For 6 crystals of space group Cmmm we compute the Young's modulus, transverse speed of sound and mean nearest-neighbour distance with PBE, using VASP 6.6.1, and collect the results in the table below.

```
crystal    Young's modulus (GPa)  transverse speed of sound (km/s)  mean nearest-neighbour distance (Å)
Sc2AlInN4                 325.09                              4.99                                 2.18
W2MoO9                    269.91                              4.46                                 1.91
YTaO4                     204.45                              3.39                                 2.04
ZrW                       130.94                              1.97                                 2.89
RbKSr2Cl6                  23.72                              1.92                                 2.98
NiAg3                      95.07                              1.88                                 2.82
```

On the whole, the Young's modulus falls as the mean nearest-neighbour distance rises, although the trend admits exceptions. One exception concerns Sc2AlInN4 and W2MoO9: Sc2AlInN4 has the larger mean nearest-neighbour distance, 2.18 Å compared with 1.91 Å, but its Young's modulus, 325.09 GPa, is higher than the 269.91 GPa of W2MoO9. The mean nearest-neighbour distance spans a range from 1.91 Å for W2MoO9 to 2.98 Å for RbKSr2Cl6.